# Table of formation energy and lattice parameter a for crystals of space group P6/mmm that contain rhodium

This table contains 6 crystals of space group P6/mmm that contain rhodium. Their formation energy and lattice parameter a were computed with MACE-MPA-0 in MACE.

| crystal | formation energy (eV/atom) | a (Å) |
|---|---|---|
| RhPb | -0.06 | 5.761 |
| LaRh3B2 | -0.69 | 5.613 |
| CaZrRh6Si4 | -0.86 | 5.546 |
| NbRh6Ge6 | -0.39 | 5.463 |
| GaRh3Ge2 | -0.45 | 5.455 |
| ScRh5 | -0.16 | 5.123 |

With 5.761 Å, the lattice parameter a of RhPb is the largest in the table. That of ScRh5, 5.123 Å, is the smallest. In the present data, the lattice parameter a and the formation energy are not related in any evident way.